### Calculated surface energy and mean nearest-neighbour distance for films that contain vanadium

The surface energy and mean nearest-neighbour distance given here for 17 films that contain vanadium were obtained by calculation, using PET-OMat-S as implemented in UPET.

```
crystal           crystal structure    film  surface energy (J/m²)  mean nearest-neighbour distance (Å)
Hf2NbVN4(010)                    Cm   4.7 Å                   2.37                                 2.07
V2Al5(100)                   P4/mbm   9.0 Å                   1.87                                 2.63
TiVO4(010)                     Cmmm  13.0 Å                   0.43                                 1.89
NbVC2(10-10)                   R-3m   5.3 Å                   2.88                                 1.98
NbVS4(010)                     Cmmm  16.6 Å                   0.15                                 2.34
V4GaS8(001)                   F-43m   9.6 Å                   0.28                                 2.29
V3Cu2(001)                   I4/mmm  20.6 Å                   1.93                                 2.54
TaVRu2(110)                  P4/mmm  10.3 Å                   2.57                                 2.59
Ta6V7(10-11)                   R-3m   4.3 Å                   2.66                                 2.50
HfVO4(010)                     Cmmm  13.3 Å                   0.76                                 1.95
VRuSi(110)             half-Heusler  10.0 Å                   1.76                                 2.42
YVO4(101)                    I4_1/a   9.1 Å                   0.86                                 1.83
VO2(100)                     rutile   9.2 Å                   1.02                                 1.87
Ti2VC3(001)                    Immm  18.0 Å                   3.20                                 2.09
TiV3Al2C2(11-20)               P3m1   5.8 Å                   2.65                                 2.14
V2AlC(10-10)               P6_3/mmc   5.0 Å                   2.78                                 2.15
VN(11-20)                   WC type   4.1 Å                   3.09                                 1.96
```

The mean nearest-neighbour distance ranges from 1.83 Å for YVO4(101) to 2.63 Å for V2Al5(100). Knowing the surface energy of a crystal in this set does not tell you much about its mean nearest-neighbour distance.